# Table of lattice parameter c, density and band gap: crystals of space group R-3m that contain nitrogen

For 8 crystals of space group R-3m that contain nitrogen we have calculated the lattice parameter c, density and band gap with BEEF-vdW, and the runs were done in VASP. The results are tabulated below. The column of mean atomic mass comes from the chemical formula, not from the calculations.

| crystal | c (Å) | mean atomic mass (u) | density (g/cm³) | band gap (eV) |
|---|---|---|---|---|
| CdCN2 | 14.68 | 38.1 | 4.5 | 2.3 |
| ZnCN2 | 14.12 | 26.4 | 3.9 | 2.1 |
| MgZn3C4N8 | 14.16 | 23.8 | 3.5 | 2.1 |
| MgSn3C4N8 | 14.84 | 33.8 | 3.6 | 1.0 |
| CaZrN2 | 16.89 | 39.8 | 4.9 | 0.6 |
| SrZrN2 | 17.84 | 51.7 | 5.8 | 0.4 |
| ZrPbN2 | 18.37 | 81.6 | 8.9 | 0.2 |
| BaZrN2 | 18.97 | 64.1 | 6.6 | 0.0 |

For density, the extremes are ZrPbN2 at 8.9 g/cm³ and MgZn3C4N8 at 3.5 g/cm³, the former being the highest and the latter the lowest in the set. Where the mean atomic mass is higher, the density is mostly higher as well, though not in every case. MgSn3C4N8 goes against this: its mean atomic mass is higher than that of ZnCN2 (33.8 u against 26.4 u), yet its density is lower (3.6 g/cm³ against 3.9 g/cm³). The atoms of MgSn3C4N8 are heavier than those of ZnCN2 but occupy 15.4 Å³ each against 11.2 Å³. The extra room is what makes MgSn3C4N8 the less dense crystal. CaZrN2 4.9 g/cm³, SrZrN2 5.8 g/cm³, BaZrN2 6.6 g/cm³: here one element moves down its group whilst the others stay fixed, and each step brings a rise in density. Averaged over the 4 crystals that contain zirconium, the density is 6.5 g/cm³. For the remainder the average is 3.9 g/cm³.